Fermi velocity and degree of spin polarisation near the Fermi level for crystals of space group Pmmm

VASP calculations with r2SCAN give the Fermi velocity and degree of spin polarisation near the Fermi level listed here for 11 crystals of space group Pmmm. Structures had been relaxed with PBEsol before these calculations. The mean atomic mass is not a calculated result. It follows from the formula.

| crystal | mean Fermi velocity (×10⁵ m/s) | degree of spin polarisation (%) | mean atomic mass (u) |
|---|---|---|---|
| Fe2CoNi | 3.6 | 67 | 57.3 |
| FeCo3 | 4.7 | 58 | 58.2 |
| CoNiCu2 | 3.2 | 65 | 61.2 |
| CoCu3 | 4.8 | 44 | 62.4 |
| Co2NiPd | 3.4 | 70 | 70.7 |
| Co3Pd | 3.5 | 69 | 70.8 |
| Mn2NiPt | 7.3 | 3 | 90.9 |
| FeNi2Pt | 3.4 | 58 | 92.1 |
| FeCo2Pt | 3.3 | 67 | 92.2 |
| AlFePtRh | 3.3 | 73 | 95.2 |
| CoPdPtRu | 3.7 | 16 | 115.4 |

Crystals with a higher Fermi velocity mostly have a lower degree of spin polarisation near the Fermi level. Compare Co2NiPd and CoNiCu2: the Fermi velocity is higher for Co2NiPd (3.4 ×10⁵ m/s, against 3.2 ×10⁵ m/s), but the degree of spin polarisation near the Fermi level is higher (70 %, against 65 %). Fe2CoNi is also an exception. Its Fermi velocity is higher than that of FeNi2Pt (3.6 ×10⁵ m/s against 3.4 ×10⁵ m/s), yet its degree of spin polarisation near the Fermi level is higher (67 % against 58 %). Averaged over the 5 crystals that contain iron, the degree of spin polarisation near the Fermi level is 65 %. The remaining crystals average 44 %. Degree of spin polarisation near the Fermi level ranges from 3 % for Mn2NiPt to 73 % for AlFePtRh.